We compute the minimum direct gaps of 9 crystals of two elements with rSCAN, using VASP, and collect the results in the table. Before these calculations, we relax the crystal structures with PBE. We derive the mean atomic mass from the formula, not from the calculations.

```
crystal     structure  mean atomic mass (u)  minimum direct gap (eV)
Ba2Te3         I4_1md                131.49                      0.3
PbS         rock salt                119.63                      0.8
AlSb      zinc blende                 74.37                      1.8
K2Te     antifluorite                 68.60                      2.5
WO3                P1                 57.96                      3.2
Nb2S5            Pbam                 49.44                      0.5
Y2O3             Pbcn                 45.16                      4.9
Na2Se    antifluorite                 41.65                      2.5
SiO2         P6_3/mmc                 20.03                      6.0
```

Where the mean atomic mass is higher, the minimum direct gap is usually smaller. AlSb and Nb2S5 run against this tendency: AlSb has the higher mean atomic mass of the two (74.37 u against 49.44 u), yet its minimum direct gap, 1.8 eV, is larger than that of Nb2S5, 0.5 eV.

The minimum direct gap ranges from 0.3 eV for Ba2Te3 to 6.0 eV for SiO2. For the 3 crystals that contain oxygen, the mean minimum direct gap is 4.7 eV, while the remaining crystals average 1.4 eV.